# Mean nearest-neighbour distance, surface energy and work function for films with (010) faces

The table below lists the mean nearest-neighbour distance, surface energy and work function of 11 films with (010) faces, calculated with PBE in VASP 6.6.1.

| crystal | crystal structure | film | mean nearest-neighbour distance (Å) | surface energy (J/m²) | work function (eV) |
|---|---|---|---|---|---|
| BaPb(010) | Cmcm | 12.9 Å | 3.439 | 0.23 | 2.1 |
| TiSi(010) | Cmmm | 8.4 Å | 2.633 | 1.16 | 3.6 |
| Al2CuAg(010) | Cm | 7.4 Å | 2.574 | 0.86 | 4.2 |
| TiMo2(010) | Fmmm | 11.4 Å | 2.693 | 2.38 | 4.5 |
| Pt2SiGe(010) | Pmc2_1 | 18.3 Å | 2.430 | 1.59 | 4.6 |
| Sb2Te2Se(010) | Cm | 6.3 Å | 2.782 | 0.34 | 4.6 |
| AlCuPt(010) | Ima2 | 6.5 Å | 2.415 | 1.15 | 4.6 |
| FeCoB2(010) | Amm2 | 5.7 Å | 1.919 | 3.16 | 4.7 |
| BiSb3Te3Se3(010) | Cm | 6.3 Å | 2.721 | 0.35 | 4.7 |
| InAs(010) | rock salt | 8.2 Å | 2.748 | 0.43 | 4.8 |
| ZrHf3O8(010) | Immm | 3.4 Å | 2.049 | 1.97 | 5.9 |

Crystals with a larger mean nearest-neighbour distance mostly have a lower surface energy. This does not hold for TiMo2(010) and AlCuPt(010). The mean nearest-neighbour distance of TiMo2(010) is larger (2.693 Å against 2.415 Å), while its surface energy is higher (2.38 J/m² against 1.15 J/m²).

TiMo2(010) and BiSb3Te3Se3(010) have nearly the same mean nearest-neighbour distance (2.693 Å and 2.721 Å) but clearly different values of surface energy (2.38 J/m² and 0.35 J/m²). For mean nearest-neighbour distance, the extremes are BaPb(010) with 3.439 Å and FeCoB2(010) with 1.919 Å.